# Films with (001) faces: ionisation energy, band gap and electron affinity

The ionisation energy, band gap and electron affinity given here for 6 films with (001) faces are computed values. They come from LDA calculations carried out with VASP. Structural relaxation was done separately, using PBEsol.

| crystal | crystal structure | film | ionisation energy (eV) | band gap (eV) | electron affinity (eV) |
|---|---|---|---|---|---|
| TiO2(001) | I4_1/amd | 7.2 Å | 6.6 | 1.478 | 5.111 |
| Ir2SbAsS2(001) | P2_1 | 5.9 Å | 5.1 | 0.383 | 4.740 |
| LiGaO2(001) | I4_1/amd | 6.4 Å | 6.0 | 1.244 | 4.709 |
| ThS2(001) | Pnma | 4.3 Å | 7.0 | 2.979 | 4.031 |
| Si(001) | C2/m | 4.7 Å, H-capped | 5.4 | 1.724 | 3.640 |
| CaF2(001) | Pnma | 10.4 Å | 8.1 | 6.649 | 1.442 |

There is a tendency for band gap and ionisation energy to move in the same direction. Crystals with a larger band gap mostly show a higher ionisation energy. Si(001) and TiO2(001) run against this trend. Si(001) has the larger band gap (1.724 eV against 1.478 eV). Yet its ionisation energy is lower, at 5.4 eV against 6.6 eV. The band gap of CaF2(001) is the largest in this set, at 6.649 eV. At the other end, Ir2SbAsS2(001) has a band gap of 0.383 eV.